For each of 13 sheets that contain tellurium, the table gives the electron affinity and minimum direct gap as calculated with LDA in SIESTA 5.4.2.

```
crystal,form,electron affinity (eV),minimum direct gap (eV)
W2TeS3,2 layers,3.653,1.532
In2Te5,single layer,4.017,1.292
W2MoTe6,single layer,3.821,1.162
WTe2,2 layers,3.881,1.136
InTe,"turned 180°, Te over In",4.156,1.134
GaTe,3 layers,4.161,0.961
Sc2Te3,3 layers,5.128,0.895
As2Te3,single layer,4.213,0.876
GeTe,single layer,3.608,0.829
SnSb2Te4,single layer,4.360,0.818
BiSbTe2Se,2 layers,4.767,0.476
NaSbTeSe,single layer,4.618,0.319
Sb2Te3,3 layers,4.556,0.272
```

The minimum direct gap and the electron affinity tend to move in opposite directions in this set. An exception to this is In2Te5. Its minimum direct gap (1.292 eV) is larger than that of GeTe (0.829 eV), yet its electron affinity (4.017 eV) is larger than the 3.608 eV of GeTe. At the top of the electron affinity range is Sc2Te3 with 5.128 eV, and at the bottom is GeTe with 3.608 eV.